# Calculated density, elastic constant C12, elastic constant C44 and band gap for crystals that contain gallium

This brief collects calculated values of density, elastic constant C12, elastic constant C44 and band gap for 6 crystals that contain gallium. All calculations were done with PBE+D3 in CP2K.

| crystal | structure | density (g/cm³) | C12 (GPa) | C44 (GPa) | band gap (eV) |
|---|---|---|---|---|---|
| GaIn2Sb3 | P3m1 | 5.4 | 27.4 | 19.9 | 0.000 |
| GaInAsN | P3m1 | 5.8 | 74.1 | 24.8 | 0.000 |
| Li3Ga | Fm-3m | 2.4 | 21.9 | 32.5 | 0.000 |
| Ga3In2As4P | R3m | 5.1 | 38.1 | 30.0 | 0.000 |
| GaH3 | Fd-3m | 2.4 | 16.9 | 33.5 | 0.275 |
| Ga2TeSe | R3m | 5.1 | 21.0 | 11.5 | 0.397 |

At 74.1 GPa, the elastic constant C12 of GaInAsN is the highest in the set. At the other end is GaH3, with 16.9 GPa. Crystals with a larger band gap tend to have a lower elastic constant C12. Compare Ga2TeSe with GaH3: the band gap is 0.397 eV for Ga2TeSe and 0.275 eV for GaH3, so Ga2TeSe has the larger band gap. Its elastic constant C12, however, is higher, 21.0 GPa against 16.9 GPa. The mean elastic constant C12 is 46.5 GPa among the 3 crystals that contain indium and 19.9 GPa among those that do not.